Calculated density and volume per atom for crystals that contain vanadium

This brief covers 11 crystals that contain vanadium. Their density and volume per atom were calculated with PET-OMAD-S, run in UPET 0.3.1.

| crystal | structure | density (g/cm³) | volume per atom (Å³) |
|---|---|---|---|
| V2O5 | Cmmm | 3.829 | 11.27 |
| TaVO5 | Cmmm | 4.316 | 17.14 |
| Ta3VSe10 | Amm2 | 5.175 | 31.71 |
| NbVCN | P-6m2 | 6.176 | 11.42 |
| Ba2VGaO6 | Pmm2 | 6.499 | 12.55 |
| V2TlS2 | I4/mmm | 6.635 | 18.54 |
| Ta2VSi3C6 | P3m1 | 6.704 | 11.75 |
| VW2Si3 | Cm | 10.061 | 13.83 |
| ZrVW | Imma | 10.591 | 17.04 |
| TaVGe | P4/nmm | 11.319 | 14.89 |
| TaV | P4/nmm | 12.542 | 15.35 |

The density does not follow the volume per atom in any clear way here. Mean atomic mass over volume per atom gives the density. In u and Å³, the factor 1.6605 converts the result to g/cm³.